Calculations with MS2 in VASP supply the density of states near the Fermi level and mean nearest-neighbour distance of the 9 crystals that contain lanthanum shown below.

```
crystal    structure  DOS within 0.2 eV of the Fermi level (states/eV per atom)  mean nearest-neighbour distance (Å)
LaB6           Pm-3m                                                        0.1                               1.8502
LaZn       CsCl type                                                        1.0                               3.2082
LaSe       rock salt                                                        0.6                               3.0320
LaMg2    cubic Laves                                                        0.9                               3.2632
Ca2La    cubic Laves                                                        2.6                               3.7931
LaTe       rock salt                                                        0.6                               3.2138
La3AlB         Pm-3m                                                        1.0                               2.8532
LaH2        fluorite                                                        0.3                               2.4386
LaS        rock salt                                                        0.5                               2.9265
```

As a rule, the density of states near the Fermi level and the mean nearest-neighbour distance rise together in this table, although individual crystals may depart from this. The tendency does not hold for La3AlB and LaTe. With a density of states near the Fermi level of 1.0 states/eV per atom, La3AlB lies above LaTe at 0.6 states/eV per atom, yet the mean nearest-neighbour distance of La3AlB is smaller, with 2.8532 Å against 3.2138 Å. The highest density of states near the Fermi level in the table belongs to Ca2La (2.6 states/eV per atom). The lowest is that of LaB6 (0.1 states/eV per atom).